**Minimum direct gaps of crystals of space group P3m1**

We look at the minimum direct gaps of 6 crystals of space group P3m1. The numbers are calculated, not measured. The method is PBE+D3(BJ), and the program is GPAW. These calculations use structures that were relaxed with LDA. Note the difference in origin: the mean atomic mass is set by the formula, while the other values are calculated.

| crystal | mean atomic mass (u) | minimum direct gap (eV) |
|---|---|---|
| AlGaIn6N8 | 56 | 0.5 |
| Al2AsP | 40 | 2.2 |
| Al3Ga5As5P3 | 56 | 1.1 |
| GaAlP2 | 40 | 1.9 |
| GaInAsP | 73 | 0.5 |
| Al2SbAs | 63 | 0.5 |

Look at the minimum direct gap and the mean atomic mass side by side. Where the minimum direct gap is larger, the mean atomic mass is mostly lower.